We calculated the mean nearest-neighbour distance and formation energy for 7 crystals that contain germanium using PET-MAD-S 1.6 in UPET, and the results are gathered in the table. Unlike the other columns, the mean atomic mass comes from the formula alone and needs no calculation.

\begin{tabular}{lrrr}
\hline
crystal & mean nearest-neighbour distance (Å) & formation energy (eV/atom) & mean atomic mass (u) \\
\hline
GeSnTe2 (R-3m) & 3.0535 & -0.1386 & 111.63 \\
K3AuGe4 (Pmmn) & 2.8367 & -0.3138 & 75.60 \\
Sr2Au3PdGe4 (C222) & 2.7310 & -0.5623 & 116.31 \\
TaNb2Ge6 (C222) & 2.6601 & -0.2840 & 89.17 \\
PdPtSiGe (Pm) & 2.4517 & -0.5257 & 100.55 \\
SiGe5 (I-4m2) & 2.4327 & 0.0033 & 65.21 \\
Ge2SiN4 (I-42d) & 1.7677 & -0.4944 & 32.77 \\
\hline
\end{tabular}

The mean nearest-neighbour distance spans a range from 1.7677 Å for Ge2SiN4 up to 3.0535 Å for GeSnTe2, which mark the smallest and largest values in the set. The mean atomic mass mostly follows the mean nearest-neighbour distance. Crystals whose mean nearest-neighbour distance is larger generally show a higher mean atomic mass. K3AuGe4 runs against this trend. Its mean nearest-neighbour distance is larger than that of PdPtSiGe (2.8367 Å against 2.4517 Å), yet its mean atomic mass is lower (75.60 u against 100.55 u). The mean nearest-neighbour distance barely separates PdPtSiGe from SiGe5, 2.4517 Å against 2.4327 Å, while the mean atomic mass does: 100.55 u for PdPtSiGe and 65.21 u for SiGe5.